# Summary of effective hole mass and band gap for crystals that contain tungsten

Listed below are 9 crystals that contain tungsten together with their effective hole mass and band gap. These values were obtained from GFN1-xTB calculations in tblite.

```
crystal          hole mass (mₑ)  band gap (eV)
W2Se3S (Cm)               0.693            1.4
WSeS (P6_3mc)             0.697            1.5
W2MoSe2S4 (Cm)            0.705            1.5
W3MoS8 (Imm2)             0.753            1.4
W2Se3S (P3m1)             0.758            1.4
W4Se7S (Cm)               0.791            1.4
W4Se7S (P3m1)             0.884            1.1
WMo3TeS7 (P3m1)           0.951            0.7
WMo3Se8 (Pmm2)            0.970            1.1
```

The band gap tends to decrease as the effective hole mass increases. Crystals whose effective hole mass is larger mostly show a smaller band gap. One exception is W2MoSe2S4, compared with W2Se3S (Cm). Although the effective hole mass of W2MoSe2S4 is larger (0.705 mₑ against 0.693 mₑ), its band gap (1.5 eV) is larger than that of W2Se3S (Cm) (1.4 eV).